Listed below are 8 crystals of space group P4mm with their elastic constant C44 and Young's modulus. All values were calculated with SevenNet-l3i5, using SevenNet.

| crystal | C44 (GPa) | Young's modulus (GPa) |
|---|---|---|
| ScNbFeRu | 37.5 | 102 |
| CaTaNO2 | 37.5 | 116 |
| Zr2V2SiGe | 55.5 | 124 |
| TiAlPtW | 91.3 | 167 |
| CuPtIrRu | 73.0 | 182 |
| SrTaNO2 | 82.8 | 190 |
| BaTaNO2 | 94.6 | 197 |
| Ti3NbCN3 | 126.0 | 379 |

At the top of the range in Young's modulus stands Ti3NbCN3, with 379 GPa. At the bottom stands ScNbFeRu, with 102 GPa. The elastic constant C44 and the Young's modulus broadly rise together in this table. TiAlPtW goes against this. Its elastic constant C44 is higher than that of CuPtIrRu (91.3 GPa against 73.0 GPa), yet its Young's modulus is lower (167 GPa against 182 GPa).